**Comparison of density, formation energy and volume per atom across crystals of three elements**

This table collects the density, formation energy and volume per atom of 11 crystals of three elements. The values come from PET-MAD-S 1.6 calculations carried out in UPET. Mean atomic masses are taken from the formulas, not from the calculations.

| crystal | density (g/cm³) | mean atomic mass (u) | formation energy (eV/atom) | volume per atom (Å³) |
|---|---|---|---|---|
| MgPbS2 (Pmmn) | 5.5 | 73.91 | -1.14 | 22.3 |
| Al6Cu2Ru (P-3m1) | 4.4 | 43.34 | -0.27 | 16.2 |
| GaAlAs2 (R3m) | 4.5 | 61.64 | -0.53 | 22.9 |
| Ti2CS (P6_3/mmc) | 4.6 | 34.95 | -1.47 | 12.5 |
| Sc3AlN4 (Pmmm) | 4.3 | 27.23 | -1.96 | 10.6 |
| Ta4WC5 (R-3m) | 14.7 | 96.77 | -0.54 | 10.9 |
| Si7Ge2Sn (R3m) | 3.5 | 46.06 | 0.06 | 22.0 |
| InAuTe2 (P3m1) | 6.9 | 141.75 | -0.27 | 33.9 |
| Ga4As3P (Cm) | 5.0 | 66.83 | -0.46 | 22.1 |
| NbMo2N3 (P-6m2) | 8.8 | 54.47 | -0.72 | 10.3 |
| PtIrGe2 (Pmc2_1) | 13.8 | 133.14 | -0.42 | 16.1 |

The highest density in the table belongs to Ta4WC5 (14.7 g/cm³), the lowest to Si7Ge2Sn (3.5 g/cm³). The mean atomic mass and the density broadly increase together across the table.

An exception is MgPbS2. With a higher mean atomic mass than NbMo2N3 (73.91 u and 54.47 u), it has the lower density (5.5 g/cm³ and 8.8 g/cm³). The volume per atom of MgPbS2 is 22.3 Å³, that of NbMo2N3 is 10.3 Å³. Since density is mean atomic mass over volume per atom, the larger volume makes MgPbS2 less dense than NbMo2N3, despite its heavier atoms. Averaged over the 3 crystals that contain aluminium, the density is 4.4 g/cm³. The remaining crystals average 7.8 g/cm³.